Using VASP with PBE, the density of states near the Fermi level and maximum atomic spin moment were calculated for 9 films with (110) faces. The table below shows what came out.

```json
[
  {"crystal": "CoAu(110)", "crystal structure": "P4/mmm", "film": "5.9 Å", "DOS within 0.2 eV of the Fermi level (states/eV per atom)": 1.351, "max. spin moment of an atom (μB)": 1.94},
  {"crystal": "MnNiSb(110)", "crystal structure": "half-Heusler", "film": "4.2 Å", "DOS within 0.2 eV of the Fermi level (states/eV per atom)": 0.663, "max. spin moment of an atom (μB)": 3.80},
  {"crystal": "Fe5Ni4Pt(110)", "crystal structure": "Pmmm", "film": "6.3 Å", "DOS within 0.2 eV of the Fermi level (states/eV per atom)": 0.880, "max. spin moment of an atom (μB)": 2.92},
  {"crystal": "CrAu4(110)", "crystal structure": "I4/m", "film": "4.6 Å", "DOS within 0.2 eV of the Fermi level (states/eV per atom)": 0.534, "max. spin moment of an atom (μB)": 3.63},
  {"crystal": "SmCd(110)", "crystal structure": "CsCl type", "film": "5.5 Å", "DOS within 0.2 eV of the Fermi level (states/eV per atom)": 4.299, "max. spin moment of an atom (μB)": 5.63},
  {"crystal": "NaCr2S4(110)", "crystal structure": "P2/m", "film": "9.0 Å", "DOS within 0.2 eV of the Fermi level (states/eV per atom)": 0.555, "max. spin moment of an atom (μB)": 2.81},
  {"crystal": "MnAl2Ni(110)", "crystal structure": "P4/mmm", "film": "5.9 Å", "DOS within 0.2 eV of the Fermi level (states/eV per atom)": 0.795, "max. spin moment of an atom (μB)": 3.13},
  {"crystal": "CoNi3B2(110)", "crystal structure": "Fmm2", "film": "3.6 Å", "DOS within 0.2 eV of the Fermi level (states/eV per atom)": 0.913, "max. spin moment of an atom (μB)": 1.22},
  {"crystal": "CoPt(110)", "crystal structure": "P4/mmm", "film": "3.8 Å", "DOS within 0.2 eV of the Fermi level (states/eV per atom)": 1.455, "max. spin moment of an atom (μB)": 2.07}
]
```

- Of all the crystals in the table, SmCd(110) has the largest maximum atomic spin moment, at 5.63 μB, and CoNi3B2(110) has the smallest maximum atomic spin moment, at 1.22 μB.
- In this table, the maximum atomic spin moment and the density of states near the Fermi level do not seem to be related in any clear way.
- If we pick out the 3 crystals that contain cobalt, their mean maximum atomic spin moment comes to 1.74 μB. The others have a mean maximum atomic spin moment of 3.65 μB.